Runs with HSE06 in VASP give the minimum direct gap, density and volume per atom of 11 crystals that contain strontium shown below. The atomic mass column needs no calculation. Each value derives from the formula.

| crystal | minimum direct gap (eV) | mean atomic mass (u) | density (g/cm³) | volume per atom (Å³) |
|---|---|---|---|---|
| SrSnO3 (R-3c) | 3.70 | 51 | 6.371 | 13.258 |
| Sr2SiO4 (I4/mmm) | 6.26 | 38 | 5.289 | 11.990 |
| SrMg2P2 (P-3m1) | 3.00 | 40 | 2.850 | 23.094 |
| Sr3MgO4 (Pm-3m) | 3.48 | 44 | 4.652 | 15.667 |
| Sr2HfSe4 (I4/mmm) | 1.24 | 96 | 5.421 | 29.302 |
| SrHfN2 (R-3m) | 1.82 | 74 | 8.643 | 14.127 |
| SrMg2Sb2 (P-3m1) | 2.16 | 76 | 4.165 | 30.278 |
| Sr2PbO4 (I4/mmm) | 3.29 | 64 | 6.563 | 16.136 |
| Sr2HfTiO6 (P4/mmm) | 3.72 | 50 | 6.417 | 12.877 |
| Sr3CdO4 (Pm-3m) | 2.09 | 55 | 5.633 | 16.187 |
| SrZrO3 (R-3c) | 5.42 | 45 | 5.423 | 13.893 |

As a rule, where the volume per atom is larger, the minimum direct gap is smaller. Compare SrMg2P2 with SrHfN2: the volume per atom of SrMg2P2 is larger at 23.094 Å³ (against 14.127 Å³), but its minimum direct gap of 3.00 eV is larger than the 1.82 eV of SrHfN2. The volume per atom hardly separates SrHfN2 (14.127 Å³) from SrZrO3 (13.893 Å³), yet the minimum direct gap does: 1.82 eV for the first, 5.42 eV for the second.